# Mean nearest-neighbour distance and ionisation energy across films that contain tellurium, computed values

The values in the table are computed ones: the mean nearest-neighbour distance and ionisation energy of 18 films that contain tellurium, from PBEsol runs in Quantum ESPRESSO.

| crystal | crystal structure | film | mean nearest-neighbour distance (Å) | ionisation energy (eV) |
|---|---|---|---|---|
| Cd5TeSeS3(11-20) | R3m | 6.4 Å | 2.53 | 5.6 |
| BeTe(110) | zinc blende | 6.0 Å | 2.38 | 5.4 |
| InAuTe2(11-20) | R3m | 4.5 Å | 2.70 | 5.3 |
| Cd3Te2Se(010) | Imm2 | 20.2 Å | 2.69 | 5.3 |
| Cd3Hg2Te5(100) | I-4m2 | 4.6 Å | 2.75 | 5.2 |
| Cd2Hg3Te3Se2(100) | Imm2 | 4.5 Å | 2.65 | 5.1 |
| Zn5TeS4(100) | I-4m2 | 3.9 Å | 2.27 | 5.0 |
| LaTeF(100) | P4/nmm | 8.5 Å | 2.63 | 5.0 |
| RuTe2(001) | Pa-3 | 9.6 Å | 2.57 | 4.8 |
| SnPb4Te3S2(11-20) | R-3m | 8.8 Å | 2.86 | 4.7 |
| In2TeC(11-20) | R3m | 5.9 Å | 2.33 | 4.7 |
| TlMo3Te3(0001) | P6_3/m | 9.1 Å | 2.76 | 4.5 |
| Pb6Te5Se(10-10) | P-3m1 | 3.9 Å | 2.93 | 4.5 |
| KMo3Te3(0001) | P6_3/m | 9.1 Å | 2.78 | 4.4 |
| Sn2TeS(010) | Cm | 6.4 Å | 2.68 | 4.3 |
| CdPb3Te4(100) | C2/m | 7.3 Å | 3.01 | 4.2 |
| RbAuTe(001) | Pmma | 21.6 Å | 2.96 | 3.5 |
| Cs2Te(001) | Pnma | 11.4 Å | 3.65 | 3.0 |

- Most crystals with a higher ionisation energy show a smaller mean nearest-neighbour distance, but this holds as a tendency rather than a rule.
- The tendency does not hold for InAuTe2(11-20) and In2TeC(11-20). The ionisation energy of InAuTe2(11-20) is higher, 5.3 eV compared with 4.7 eV, but its mean nearest-neighbour distance, 2.70 Å, is larger than that of In2TeC(11-20), 2.33 Å.
- Another exception appears when SnPb4Te3S2(11-20) is compared with Sn2TeS(010). Although SnPb4Te3S2(11-20) has the higher ionisation energy of the two (4.7 eV versus 4.3 eV), its mean nearest-neighbour distance of 2.86 Å is larger than the value of 2.68 Å found for Sn2TeS(010).
- Cs2Te(001) has the largest mean nearest-neighbour distance in the table, at 3.65 Å, and Zn5TeS4(100) has the smallest mean nearest-neighbour distance, at 2.27 Å.